Here is a table of 7 crystals of space group I4/m with their bulk modulus, formation energy, maximum zone-centre phonon frequency without LO shift and mean nearest-neighbour distance, all calculated with PBEsol in the unnamed code.

| crystal | bulk modulus (GPa) | formation energy (eV/atom) | max. phonon at Γ, no LO shift (cm⁻¹) | mean nearest-neighbour distance (Å) |
|---|---|---|---|---|
| Y4ScAs5 | 84.36 | -1.538 | 213.1 | 2.802 |
| Sc4InN5 | 204.96 | -1.594 | 549.1 | 2.188 |
| Sc4GaN5 | 211.53 | -1.643 | 569.9 | 2.201 |
| Sc4AlN5 | 217.68 | -1.850 | 593.0 | 2.154 |
| YSc4N5 | 199.99 | -1.981 | 567.4 | 2.210 |
| Mg4VO5 | 166.36 | -2.512 | 537.7 | 2.096 |
| Ba4SrO5 | 78.99 | -2.629 | 301.4 | 2.640 |

Crystals with a higher bulk modulus tend to have a higher maximum zone-centre phonon frequency without LO shift as well, though this is a tendency rather than a strict rule. Y4ScAs5 goes against this. Its bulk modulus is higher than that of Ba4SrO5 (84.36 GPa against 78.99 GPa), yet its maximum zone-centre phonon frequency without LO shift is lower (213.1 cm⁻¹ against 301.4 cm⁻¹). The bulk modulus is highest for Sc4AlN5, with 217.68 GPa, and lowest for Ba4SrO5, with 78.99 GPa. Among the crystals, 4 contain nitrogen. Their average bulk modulus is 208.54 GPa, against 109.90 GPa for the rest of the table. In Sc4AlN5 217.68 GPa, Sc4GaN5 211.53 GPa, Sc4InN5 204.96 GPa, where only one element moves down its group, the bulk modulus goes down at each step.